This table covers 10 crystals of space group Im-3m that contain cobalt. It gives their lattice parameter a, formation energy and density, calculated with MACE-MPA-0. The program was MACE. The mean atomic mass is not a calculated result. It follows from the formula.

\begin{tabular}{lrrrr}
\hline
crystal & a (Å) & mean atomic mass (u) & formation energy (eV/atom) & density (g/cm³) \\
\hline
Fe5Co3 & 5.720 & 57.00 & -0.046 & 8.09 \\
Hf4Co7Ge6 & 7.836 & 91.90 & -0.587 & 10.78 \\
CoRu7 & 6.073 & 95.80 & 0.571 & 11.36 \\
Ti4Co7Ge6 & 7.665 & 61.16 & -0.513 & 7.67 \\
Ta4Co7Ge6 & 7.706 & 92.48 & -0.277 & 11.41 \\
Fe4Co3Ni & 5.716 & 57.36 & -0.026 & 8.16 \\
Zr4Co7Ge6 & 7.917 & 71.37 & -0.599 & 8.12 \\
Al5Co3 & 5.832 & 38.96 & -0.347 & 5.22 \\
Fe7Co & 5.742 & 56.23 & -0.008 & 7.89 \\
Ti4Al6Co7 & 7.705 & 45.05 & -0.360 & 5.56 \\
\hline
\end{tabular}

Zr4Co7Ge6 has the largest lattice parameter a in the table, 7.917 Å. Fe4Co3Ni has the smallest lattice parameter a, 5.716 Å. The lattice parameter a and the formation energy tend to move in opposite directions. A larger lattice parameter a usually comes with a lower formation energy. An exception: CoRu7 has a larger lattice parameter a than Fe5Co3 (6.073 Å against 5.720 Å). Its formation energy is higher all the same (0.571 eV/atom against -0.046 eV/atom).